Point defects in crystals that contain titanium, calculated distance to the site's neighbours and change in volume per atom

This table contains 8 point defects in crystals that contain titanium and their distance to the site's neighbours and change in volume per atom, each calculated with SevenNet-0 in SevenNet 0.13.0.

```
crystal,crystal structure,defect,mean distance to neighbours (Å),change in volume (%)
TiNbCo4,F-43m,"Cr-doped, cell of 24 atoms",2.773,-1.498
Zr2TiN3,P-3m1,"Ta-doped, cell of 24 atoms",2.227,-1.248
TiVBe4,F-43m,12.5% Zr,2.698,1.233
TiPtSi,Pnma,25% As,2.671,2.102
Hf4Ti3N7,R-3m,4.76% P,2.409,2.173
TiVFe2,P4/mmm,"25% Sc, +1% biaxial strain in the (001) plane",2.696,2.183
TiO2,Pnma,12.5% F,2.058,3.539
TiGeO4,Cmmm,25% In,2.146,4.985
```

Crystals with a larger change in volume per atom tend to have a smaller distance to the site's neighbours. TiVFe2 with 25% Sc and Ta-doped Zr2TiN3 run against this tendency: TiVFe2 with 25% Sc has the larger change in volume per atom (2.183 % against −1.248 %), yet its distance to the site's neighbours is larger (2.696 Å against 2.227 Å).